Table of change in volume per atom, substitution energy and distance to the site's neighbours: point defects in crystals that contain niobium

Calculated with PET-MAD-S 1.6+D3(BJ) in UPET, the change in volume per atom, substitution energy and distance to the site's neighbours of 7 point defects in crystals that contain niobium are collected in the table below.

| crystal | crystal structure | defect | change in volume (%) | substitution energy (eV) | mean distance to neighbours (Å) |
|---|---|---|---|---|---|
| TaNbP4 | Cm | Sn-doped, cell of 36 atoms | 1.726 | 3.78 | 2.90 |
| TaNb3Sb4 | Cm | Zr-doped, cell of 32 atoms | 0.973 | -1.15 | 2.85 |
| NbP | I4_1md | Hf-doped, cell of 36 atoms | 0.588 | -0.55 | 2.57 |
| NbS3 | P-1 | Mo-doped, cell of 32 atoms | -0.585 | 1.85 | 2.52 |
| YNbO4 | P2/c | Sc-doped, cell of 24 atoms | -2.548 | 0.99 | 2.27 |
| LiNbO2 | P6_3/mmc | W-doped, cell of 32 atoms | -0.708 | 2.43 | 2.10 |
| Li2NbBiO6 | R-3 | Ti-doped, cell of 40 atoms | -0.345 | 1.29 | 1.96 |

At 3.78 eV, the substitution energy of Sn-doped TaNbP4 is the highest in the set, and at -1.15 eV, that of Zr-doped TaNb3Sb4 is the lowest. The substitution energy and the distance to the site's neighbours vary here without an evident connection. All defects are neutral, with energies given for atoms exchanged with the pure elements.